The mean nearest-neighbour distance and formation energy in this table belong to 15 crystals of space group P3m1 and result from calculations with PBE in VASP.

| crystal | mean nearest-neighbour distance (Å) | formation energy (eV/atom) |
|---|---|---|
| Pb4Te3Se | 3.12 | -0.350 |
| TaGe3Sn4 | 2.65 | 0.421 |
| Au3PtSn2Bi2 | 2.84 | -0.186 |
| TaNbMo2P4 | 2.49 | -0.815 |
| MnCoPt | 2.53 | -0.024 |
| Zn3HgO4 | 2.02 | -1.082 |
| Li18Si3Ge5 | 2.56 | -0.316 |
| Zn5HgTe4Se2 | 2.61 | -0.445 |
| K2Sn2CS | 2.69 | 0.126 |
| NiPtGe | 2.42 | -0.287 |
| Zr3WMo2N6 | 2.24 | -0.779 |
| Zn4Hg4TeSe3S4 | 2.46 | -0.399 |
| GaAuSe2 | 2.52 | -0.234 |
| Al3Ga5As8 | 2.48 | -0.389 |
| Al7InN8 | 1.92 | -1.187 |

Pb4Te3Se has the largest mean nearest-neighbour distance in the table, 3.12 Å, and Al7InN8 has the smallest, 1.92 Å. As the mean nearest-neighbour distance rises, the formation energy tends to rise too. Compare Pb4Te3Se and MnCoPt: the mean nearest-neighbour distance is 3.12 Å for Pb4Te3Se and 2.53 Å for MnCoPt, while the formation energy is -0.350 eV/atom and -0.024 eV/atom. So Pb4Te3Se has the larger mean nearest-neighbour distance but a lower formation energy. Compare Zn5HgTe4Se2 and NiPtGe as well. Of the two, Zn5HgTe4Se2 shows the larger mean nearest-neighbour distance, 2.61 Å against 2.42 Å, and still its formation energy of -0.445 eV/atom is lower than the -0.287 eV/atom of NiPtGe.